**Values of effective hole mass, lattice parameter b and effective electron mass for a set of crystals of space group Pm that contain tellurium**

This table lists the effective hole mass, lattice parameter b and effective electron mass of 7 crystals of space group Pm that contain tellurium. All values were calculated with PBE in the unnamed code.

| crystal | hole mass (mₑ) | b (Å) | electron mass (mₑ) |
|---|---|---|---|
| Mg2ZnCdTe4 | 0.315 | 4.5523 | 0.131 |
| ZnCd7TeSe3S4 | 0.219 | 4.2875 | 0.080 |
| Sb4Te4SeS | 0.184 | 4.2310 | 0.156 |
| Zn6Be4Te6Se3S | 0.279 | 4.0965 | 0.138 |
| Zn6Be4Te6SeS3 | 0.277 | 4.0569 | 0.163 |
| Zn7CdTeSe3S4 | 0.285 | 4.0366 | 0.113 |
| Zn8TeSe3S4 | 0.299 | 3.9945 | 0.120 |

Which crystal has the largest lattice parameter b? It is Mg2ZnCdTe4, at 4.5523 Å. The smallest belongs to Zn8TeSe3S4, at 3.9945 Å. Look at the lattice parameter b and effective hole mass columns side by side. No clear trend appears in this set. Now group the crystals. Take the 3 that contain cadmium. Their lattice parameter b averages 4.2921 Å. For the rest, the average is 4.0947 Å. Keep in mind that not every crystal here has been made. Some exist only on paper, and the calculations cannot tell which.